### Comparing distance to the site's neighbours, change in volume per atom and gap between filled and empty levels across sulfur-doped crystals

For 7 sulfur-doped crystals, the distance to the site's neighbours, change in volume per atom and gap between filled and empty levels were calculated with LDA. The calculations were done in CP2K. The table shows the results.

| crystal | crystal structure | defect | mean distance to neighbours (Å) | change in volume (%) | gap between filled and empty levels (eV) |
|---|---|---|---|---|---|
| Si3Ge3N8 | Pm | S-doped, cell of 28 atoms | 2.171 | 4.515 | 0.00 |
| AlGa4As5 | I-4 | S-doped, cell of 30 atoms | 2.444 | 0.548 | 0.00 |
| AlGaPN | P3m1 | S-doped, cell of 36 atoms | 2.312 | 0.102 | 0.00 |
| ZnCd5Hg2Se8 | Cm | S-doped, cell of 32 atoms | 2.524 | −0.784 | 0.08 |
| Sb2Te2Se | R-3m | S-doped, cell of 65 atoms | 2.932 | −0.249 | 0.19 |
| GeBi2Te4 | R-3m | S-doped, cell of 28 atoms | 2.758 | −1.470 | 0.42 |
| Sc2Ge2Te5 | P-3m1 | S-doped, cell of 36 atoms | 2.755 | −1.629 | 0.55 |

Most crystals with a larger change in volume per atom show a smaller gap between filled and empty levels. This does not have to hold for every pair. The trend does not hold for S-doped Sb2Te2Se and S-doped ZnCd5Hg2Se8. S-doped Sb2Te2Se has a change in volume per atom of −0.249 %, while S-doped ZnCd5Hg2Se8 has −0.784 %. However, S-doped Sb2Te2Se has a gap between filled and empty levels of 0.19 eV, which is larger than the 0.08 eV of S-doped ZnCd5Hg2Se8. The mean gap between filled and empty levels differs between two groups. It is 0.39 eV for the 3 crystals that contain tellurium. It is 0.02 eV for the others.